Crystals that contain thallium: calculated density and volume per atom

For 11 crystals that contain thallium, the density and volume per atom were calculated in the unnamed code at the PBE level and are listed below. The mean atomic mass is not a calculated result. It follows directly from the formula.

| crystal | structure | mean atomic mass (u) | density (g/cm³) | volume per atom (Å³) |
|---|---|---|---|---|
| TlO2 | P6/mmm | 78.79 | 9.8 | 13.4 |
| Be2Tl | Immm | 74.13 | 7.7 | 16.1 |
| CsTlH4 | P4/mmm | 56.89 | 5.7 | 16.5 |
| Ti2Tl | P6/mmm | 100.04 | 8.7 | 19.0 |
| Nb3Tl | Pm-3n | 120.77 | 10.5 | 19.1 |
| Al3TlP4 | Pm | 51.15 | 3.8 | 22.5 |
| YTl4P | F-43m | 156.23 | 9.2 | 28.3 |
| Tl3S2 | P-3m1 | 135.45 | 7.5 | 30.0 |
| TiTl2Te3 | P6_3/mcm | 139.90 | 7.1 | 32.6 |
| Tl3ICl2 | Amm2 | 135.16 | 5.4 | 41.2 |
| Tl3I2 | P-3m1 | 173.39 | 6.8 | 42.5 |

As a general tendency, a higher mean atomic mass goes with a larger volume per atom in this table. Compare TlO2 with Al3TlP4. The mean atomic mass of TlO2 is higher (78.79 u against 51.15 u), yet its volume per atom (13.4 Å³) is smaller than that of Al3TlP4 (22.5 Å³). Of all entries, Tl3I2 has the largest volume per atom at 42.5 Å³, while TlO2 has the smallest at 13.4 Å³.